Table of calculated defect formation energy, maximum shift of a host atom and outward shift of the neighbours for silicon vacancies

The table below lists the defect formation energy, maximum shift of a host atom and outward shift of the neighbours of 11 silicon vacancies, calculated with r2SCAN in the unnamed code.

| crystal | crystal structure | defect | defect formation energy (eV) | max. shift of a host atom (Å) | mean outward shift of neighbours (Å) |
|---|---|---|---|---|---|
| SiC | P6_3mc | Si vacancy (site 3 of 3), cell of 47 atoms | 7.307 | 0.31 | 0.26 |
| Si2GeN4 | P1 | Si vacancy (site 8 of 8), cell of 27 atoms | 11.666 | 0.25 | 0.10 |
| W3MoSi8 | P2/m | Si vacancy (site 1 of 4), cell of 23 atoms | 2.873 | 0.11 | −0.02 |
| Sr3CaSi8 | R32 | Si vacancy (site 2 of 2), cell of 23 atoms | 1.062 | 0.41 | −0.03 |
| MoSi2 | P6_222 | Si vacancy, cell of 26 atoms | 1.764 | 0.17 | −0.04 |
| SiGe3 | P-4m2 | Si vacancy, cell of 31 atoms | 3.153 | 0.16 | −0.15 |
| Si15Ge | Cm | Si vacancy (site 8 of 15), cell of 47 atoms | 3.181 | 0.55 | −0.15 |
| Si5GeSn2 | Cm | Si vacancy (site 3 of 3), cell of 31 atoms | 2.124 | 0.62 | −0.22 |
| TiSi2O6 | C222 | Si vacancy, cell of 35 atoms | 14.261 | 1.18 | −0.29 |
| SiGe | C2/c | Si vacancy, cell of 31 atoms | 2.040 | 1.12 | −0.39 |
| Si7Ge4Sn | Cm | Si vacancy (site 6 of 7), cell of 23 atoms | 1.978 | 1.85 | −0.44 |

The defect formation energy ranges from 1.062 eV for the Si vacancy in Sr3CaSi8 to 14.261 eV for the Si vacancy in TiSi2O6. Sorting the crystals by defect formation energy does not bring out any consistent trend in the outward shift of the neighbours. The defects are neutral, and each energy is referenced to the pure elements as the source or sink of the exchanged atoms.